Crystals of three elements: calculated elastic constant C13 and bulk modulus

We calculated the elastic constant C13 and bulk modulus of 9 crystals of three elements with r2SCAN+D4 in the unnamed code. The results are collected in the table below.

| crystal | C13 (GPa) | bulk modulus (GPa) |
|---|---|---|
| CsSe2O6 (Fd-3m) | 74.7 | 136.1 |
| CaMg2N2 (P-3m1) | 56.5 | 112.5 |
| InCuSe2 (P6_3/mmc) | 42.1 | 55.8 |
| NaInS2 (R-3m) | 27.3 | 54.8 |
| Li3SI (R3) | 18.0 | 27.5 |
| Bi2Te2Se (R-3m) | 15.8 | 27.9 |
| Bi2Te2S (R-3m) | 15.4 | 28.3 |
| In2SeS (P-6m2) | 11.1 | 27.1 |
| K3SI (R3) | 9.8 | 12.2 |

Among these crystals, the bulk modulus ranges from 12.2 GPa for K3SI to 136.1 GPa for CsSe2O6. When the crystals are compared by elastic constant C13, those with a higher elastic constant C13 mostly also have a higher bulk modulus. The tendency does not hold for Li3SI and Bi2Te2S. For Li3SI, the elastic constant C13 is 18.0 GPa and the bulk modulus is 27.5 GPa. For Bi2Te2S, they are 15.4 GPa and 28.3 GPa. So Li3SI has the higher elastic constant C13 but the lower bulk modulus.